The table lists the defect formation energy and density of states near the Fermi level of 8 helium interstitials. All values were calculated with PBEsol in VASP 6.6.1.

| crystal | crystal structure | defect | defect formation energy (eV) | DOS within 0.4 eV of the Fermi level (states/eV per atom) |
|---|---|---|---|---|
| Rh | fcc | He interstitial, cell of 28 atoms | 5.19 | 1.35 |
| ZrHfCN | R3m | He interstitial, cell of 29 atoms | 3.94 | 0.24 |
| Nb2CS | P6_3/mmc | He interstitial, cell of 33 atoms | 3.17 | 0.44 |
| TiOsP | P-62m | He interstitial, cell of 28 atoms | 3.16 | 0.55 |
| TiNbAlC | P-6m2 | He interstitial, cell of 33 atoms | 2.95 | 0.35 |
| Sc2BC2 | I4/mmm | He interstitial, cell of 26 atoms | 1.96 | 0.33 |
| As | R-3m | He interstitial, cell of 33 atoms | 1.41 | 0.14 |
| Si5C | P2/m | He interstitial, cell of 25 atoms | 1.18 | 0.13 |

Of all crystals here, the He interstitial in Rh has the highest density of states near the Fermi level, with 1.35 states/eV per atom. At the other end is the He interstitial in Si5C, with 0.13 states/eV per atom. Crystals with a higher density of states near the Fermi level mostly have a higher defect formation energy as well. The He interstitial in TiOsP and the He interstitial in ZrHfCN go against this trend. The He interstitial in TiOsP has the higher density of states near the Fermi level of the two, 0.55 states/eV per atom against 0.24 states/eV per atom. Yet its defect formation energy is lower: 3.16 eV against 3.94 eV. Among these crystals, 5 contain carbon. Their mean density of states near the Fermi level is 0.30 states/eV per atom. For the rest it is 0.68 states/eV per atom.

Defects here are neutral. Their energies refer to the pure elements as the source and sink of atoms.